The data set covers 6 crystals of two elements. Their density of states near the Fermi level and Fermi velocity are computed values, from TPSS calculations run in VASP. Geometry relaxation was done separately with LDA, and the resulting structures were used as they stood. Mean atomic mass depends only on the formula, so it is listed as given rather than computed.

| crystal | DOS within 0.2 eV of the Fermi level (states/eV per atom) | mean Fermi velocity (×10⁵ m/s) | mean atomic mass (u) |
|---|---|---|---|
| VO2 (fluorite) | 0.599 | 1.55 | 28 |
| GeC (rock salt) | 0.392 | 6.98 | 42 |
| MnFe3 (C2/m) | 1.625 | 2.92 | 56 |
| Fe3Co (Cmmm) | 0.864 | 3.39 | 57 |
| CoMo3 (Cmmm) | 0.686 | 4.45 | 87 |
| TaW3 (Fm-3m) | 0.377 | 7.94 | 183 |

Crystals with a higher density of states near the Fermi level generally have a lower Fermi velocity, although the pattern is not without exceptions. The trend does not hold for Fe3Co and VO2. Although Fe3Co has the higher density of states near the Fermi level of the two (0.864 states/eV per atom versus 0.599 states/eV per atom), its Fermi velocity of 3.39 ×10⁵ m/s is higher than that of VO2 (1.55 ×10⁵ m/s). The highest density of states near the Fermi level in the table belongs to MnFe3 (1.625 states/eV per atom), and the lowest to TaW3 (0.377 states/eV per atom).